### The minimum direct gaps of crystals that contain magnesium from calculation

For 12 crystals that contain magnesium, the minimum direct gaps listed in the table are results of calculations carried out with VASP at the DD-r2SCANH level. Before these calculations, all structures were relaxed using HSE06. Mean atomic masses are included for reference and follow from the formulas rather than from any calculation.

| crystal | structure | mean atomic mass (u) | minimum direct gap (eV) |
|---|---|---|---|
| MgSiO3 | Cmcm | 20 | 8.9 |
| Mg2PN3 | Cmc2_1 | 20 | 6.9 |
| Mg3PN | Pm-3m | 24 | 2.7 |
| Mg2GeO4 | I-42d | 26 | 7.0 |
| MgS | P4_2/mnm | 28 | 5.6 |
| Mg3AsN | Pm-3m | 32 | 2.5 |
| MgZnS2 | P3m1 | 38 | 4.4 |
| Mg2SeS | P-4m2 | 40 | 4.7 |
| Mg3SbN | Pm-3m | 42 | 1.6 |
| MgCdS2 | P3m1 | 50 | 3.8 |
| Mg4Te3S | Cm | 64 | 3.5 |
| Mg3Hg2Se5 | I-4m2 | 87 | 1.6 |

In most of these crystals a larger minimum direct gap is matched by a lower mean atomic mass, although this holds as a tendency rather than a rule. One departure from the trend concerns Mg2SeS and Mg3PN. Although the minimum direct gap of Mg2SeS is larger, at 4.7 eV compared with 2.7 eV, its mean atomic mass is higher, 40 u against 24 u. In the sequence Mg3PN 2.7 eV, Mg3AsN 2.5 eV, Mg3SbN 1.6 eV, which differs only in one element taken from successive rows of a group, the minimum direct gap decreases monotonically.